### Net spin moment per atom, volume per atom and band gap of crystals of space group R-3

Calculated net spin moment per atom, volume per atom and band gap are given for 13 crystals of space group R-3. The calculations were done with PBE in VASP.

| crystal | net moment per atom (μB) | volume per atom (Å³) | band gap (eV) |
|---|---|---|---|
| V3CrTe6 | 0.9 | 25.06 | 0.000 |
| La2CoNiS6 | 0.1 | 18.77 | 0.000 |
| CdCoC2S6 | 0.1 | 17.36 | 0.000 |
| Sm2TiAlO6 | 1.1 | 11.39 | 0.000 |
| TiCoO3 | 0.6 | 10.37 | 0.000 |
| HfFeO3 | 0.8 | 11.82 | 0.000 |
| Mn3TeO6 | 1.5 | 12.51 | 0.000 |
| Li2IrWO6 | 0.1 | 10.37 | 0.000 |
| CuHgC2O6 | 0.1 | 11.22 | 0.000 |
| Ni6Pd | 0.6 | 11.59 | 0.000 |
| MnCoC2O6 | 0.2 | 10.01 | 0.319 |
| HfNiO3 | 0.4 | 11.45 | 1.341 |
| ZrMnO3 | 0.0 | 12.44 | 2.152 |

Of all entries, the volume per atom of V3CrTe6 is largest (25.06 Å³). That of MnCoC2O6 is smallest (10.01 Å³). No clear tendency links the band gap to the volume per atom in these data. Band gaps calculated with PBE are usually smaller than measured ones. With PBE, volumes usually come out slightly larger than measured, and densities slightly too low.